For each of 8 point defects in crystals that contain germanium, the table gives the density of states near the Fermi level and substitution energy, computed with r2SCAN using the GPAW code.

```
crystal    crystal structure                      defect  DOS within 0.4 eV of the Fermi level (states/eV per atom)  substitution energy (eV)
Ge2Sn                   P3m1  Al-doped, cell of 24 atoms                                                        0.1                       0.4
Si2GeSnC2              I-4m2  Ga-doped, cell of 30 atoms                                                        0.2                       0.5
Si2GeC                  P3m1   B-doped, cell of 32 atoms                                                        0.1                      −1.1
Ti4Co7Ge6              Im-3m  Si-doped, cell of 34 atoms                                                        0.7                      −0.6
GeSn                    P3m1  Pb-doped, cell of 24 atoms                                                        0.1                       0.4
GeSb2Te4                R-3m  Bi-doped, cell of 28 atoms                                                        0.4                      −0.5
CaPd2Ge2              I4/mmm  Pb-doped, cell of 25 atoms                                                        0.4                       0.7
Si5GeSn2                 R3m  Bi-doped, cell of 32 atoms                                                        0.1                       1.1
```

In this table, the substitution energy does not rise or fall in any consistent way with the density of states near the Fermi level.